Calculated mean nearest-neighbour distance, formation energy and density of crystals that contain aluminium

For 10 crystals that contain aluminium, we worked out the mean nearest-neighbour distance, formation energy and density. The method was PBE, and the program was VASP 6.6.1. The table shows the values. The mean atomic mass is not a calculated result. It follows from the formula.

```
crystal       structure  mean nearest-neighbour distance (Å)  mean atomic mass (u)  formation energy (eV/atom)  density (g/cm³)
AlCd               R-3m                                2.995                 69.70                      0.1181              5.7
AlRhRu             I4mm                                2.569                 76.99                     -0.4047              9.3
Al3GaCu2           Pmmm                                2.523                 46.29                     -0.0114              4.7
AlGaAsP              Cm                                2.412                 50.65                     -0.4492              3.8
Al2Se3               Cc                                2.386                 58.18                     -0.8453              3.7
Al2CuAgSe2S2         P1                                2.354                 55.93                     -0.6931              4.3
YSc3AlN5           Imm2                                2.203                 32.08                     -1.6209              4.6
Ti3AlN4           Pm-3m                                2.110                 28.33                     -1.4952              5.0
AlIn3AsN3           R3m                                2.100                 61.05                     -0.0592              5.9
GdAlO3             R-3c                                1.990                 46.45                     -3.2744              7.3
```

- In most cases, a higher formation energy goes with a larger mean nearest-neighbour distance. There may be exceptions.
- AlIn3AsN3 and Al2Se3 go against this trend. The formation energy of AlIn3AsN3 is higher (-0.0592 eV/atom against -0.8453 eV/atom). But its mean nearest-neighbour distance is smaller (2.100 Å against 2.386 Å).
- The mean nearest-neighbour distance is largest for AlCd, at 2.995 Å. It is smallest for GdAlO3, at 1.990 Å.

These results say nothing about whether the crystals can be made. Some of them exist only on paper.